### Point defects in crystals that contain scandium: substitution energy and distance to the site's neighbours

We ran PBE calculations in the unnamed plane-wave code on 13 point defects in crystals that contain scandium, and the table shows the resulting substitution energy and distance to the site's neighbours.

| crystal | crystal structure | defect | substitution energy (eV) | mean distance to neighbours (Å) |
|---|---|---|---|---|
| Ba2ScTaO6 | P4/mmm | N-doped, cell of 40 atoms | 5.44 | 1.956 |
| ScAlO3 | R32 | F-doped, cell of 40 atoms | 1.68 | 2.159 |
| YSc3Al2N6 | C2 | Mg-doped, cell of 36 atoms | 1.27 | 2.300 |
| ScInN2 | P4/mmm | C-doped, cell of 32 atoms | 3.21 | 2.310 |
| ScGa2N3 | P6_3mc | Si-doped, cell of 48 atoms | 3.74 | 2.405 |
| Sc5PN4 | R-3m | S-doped, cell of 40 atoms | 1.02 | 2.441 |
| La3ScGe3 | P-6m2 | Ti-doped, cell of 28 atoms | 0.74 | 2.594 |
| YSc5In2N8 | R3m | Si-doped, cell of 48 atoms | 4.76 | 2.644 |
| ScGaInSb3 | I4mm | Zr-doped, cell of 30 atoms | -0.53 | 2.873 |
| Sc2GeTe4 | I-4m2 | Al-doped, cell of 35 atoms | -0.09 | 2.896 |
| NaSc2AgTe4 | P4/mmm | I-doped, cell of 32 atoms | 0.27 | 3.160 |
| ScNb3Re2 | Imm2 | Zr-doped, cell of 36 atoms | -0.17 | 3.187 |
| Y3ScCu4 | Im-3m | Sr-doped, cell of 32 atoms | 0.54 | 3.216 |

Sorting the table by distance to the site's neighbours shows the substitution energy mostly falling, so crystals with a larger distance to the site's neighbours usually have a lower substitution energy. The tendency does not hold for Si-doped YSc5In2N8 and Mg-doped YSc3Al2N6. Although the distance to the site's neighbours of Si-doped YSc5In2N8 is larger (2.644 Å against 2.300 Å), its substitution energy is higher than that of Mg-doped YSc3Al2N6 (4.76 eV against 1.27 eV).